Calculations with PBEsol in Quantum ESPRESSO give the electron affinity, ionisation energy and mean nearest-neighbour distance of 9 films with (100) faces, collected in the table.

```
crystal         crystal structure    film  electron affinity (eV)  ionisation energy (eV)  mean nearest-neighbour distance (Å)
BaSrZr2O6(100)              I-42m  11.6 Å                     2.4                    5.86                               2.1371
TiSnO4(100)                Pmn2_1   4.6 Å                     4.7                    6.07                               1.8686
ZrHfO4(100)                  Cmmm  10.2 Å                     4.4                    6.97                               2.0178
MgTa2O6(100)             P4_2/mnm   4.7 Å                     4.7                    8.07                               1.8743
Sc3InN4(100)               I4/mmm   6.8 Å                     2.7                    4.03                               2.1984
NaCuSe(100)                P4/nmm  10.1 Å                     3.4                    3.50                               2.5526
BaFe2S2O(100)                Pmmn   5.8 Å                     3.6                    3.63                               2.0806
Ga3AsP2(100)                 Imm2   5.8 Å                     5.0                    5.26                               2.3561
PdF4(100)                  I4_1md  13.2 Å                     8.7                    8.75                               1.8961
```

PdF4(100) has the highest ionisation energy in the table at 8.75 eV, while NaCuSe(100) has the lowest at 3.50 eV. A larger mean nearest-neighbour distance mostly goes with a lower ionisation energy. The trend does not hold for Ga3AsP2(100) and BaFe2S2O(100). Although the mean nearest-neighbour distance of Ga3AsP2(100) is larger (2.3561 Å versus 2.0806 Å), its ionisation energy, 5.26 eV, is higher than that of BaFe2S2O(100), 3.63 eV.